The table below lists the band gap and effective hole mass of 7 crystals of four elements, as I calculated them with PBE+D3(BJ) in GPAW. All calculations start from structures that I relaxed earlier with PBE.

```json
[
  {"crystal": "AlInSbP (Cm)", "band gap (eV)": 0.42, "hole mass (mₑ)": 0.1},
  {"crystal": "Sr6BiSbN2 (Fm-3m)", "band gap (eV)": 0.32, "hole mass (mₑ)": 0.2},
  {"crystal": "AlGa5SbP5 (Cm)", "band gap (eV)": 0.33, "hole mass (mₑ)": 0.2},
  {"crystal": "AlGaInP3 (Imm2)", "band gap (eV)": 1.41, "hole mass (mₑ)": 0.2},
  {"crystal": "AlB2AsP2 (P3m1)", "band gap (eV)": 0.47, "hole mass (mₑ)": 0.3},
  {"crystal": "LaLuAl2O6 (I-42m)", "band gap (eV)": 3.91, "hole mass (mₑ)": 1.1},
  {"crystal": "Si2GeSnO8 (Pm)", "band gap (eV)": 1.79, "hole mass (mₑ)": 1.5}
]
```

The effective hole mass ranges from 0.1 mₑ for AlInSbP to 1.5 mₑ for Si2GeSnO8. Crystals with a larger band gap mostly have a larger effective hole mass as well. One deviation concerns AlInSbP and Sr6BiSbN2: with 0.42 eV against 0.32 eV, AlInSbP has the larger band gap, yet its effective hole mass, 0.1 mₑ, is smaller than the 0.2 mₑ of Sr6BiSbN2. The 4 crystals that contain phosphorus have a mean effective hole mass of 0.2 mₑ, the others one of 0.9 mₑ. As usual for PBE+D3(BJ), the calculated band gaps are likely smaller than measured ones.